## Lattice parameter b and lattice parameter a of crystals of space group P2/m that contain tellurium

Listed here are 7 crystals of space group P2/m that contain tellurium and their lattice parameter b and lattice parameter a, each value calculated by the unnamed code with rVV10.

```
crystal	b (Å)	a (Å)
TaMoTe4	3.680	6.377
TiVTe4	3.767	6.579
ZrMoTe4	3.799	6.566
TiCoTe4	3.821	6.337
TiZnTe4	3.944	5.922
HfPtTe4	4.081	6.335
AsPTe3	4.083	7.090
```

AsPTe3 has the largest lattice parameter a at 7.090 Å. TiZnTe4 has the smallest lattice parameter a at 5.922 Å. Here lattice parameter a says little about lattice parameter b. Lattice parameter a averages 6.279 Å over the 3 crystals that contain titanium and 6.592 Å over the remaining ones.